Computed values: lattice parameter b and minimum optical phonon frequency of crystals of space group Pmc2_1 that contain silicon

The table lists the lattice parameter b and minimum optical phonon frequency of 10 crystals of space group Pmc2_1 that contain silicon. All values were calculated with PBE in VASP.

| crystal | b (Å) | min. optical phonon at Γ (cm⁻¹) |
|---|---|---|
| TiSiO4 | 7.750 | 33 |
| PdPtSi2 | 6.085 | 47 |
| CoAuSi2 | 6.025 | 55 |
| PtIrSi2 | 6.083 | 57 |
| Pd2SiGe | 6.281 | 85 |
| CoPtSi2 | 5.960 | 86 |
| Ti2NiPtSi2 | 7.229 | 95 |
| NiIrSi2 | 5.978 | 116 |
| Ni2SiGe | 5.742 | 122 |
| ZrTiSi2 | 5.182 | 141 |

Where the lattice parameter b is larger, the minimum optical phonon frequency is mostly lower. Ti2NiPtSi2 and CoAuSi2 break the tendency. With 7.229 Å, the lattice parameter b of Ti2NiPtSi2 is larger than the 6.025 Å of CoAuSi2. Its minimum optical phonon frequency, 95 cm⁻¹, is higher than the 55 cm⁻¹ of CoAuSi2.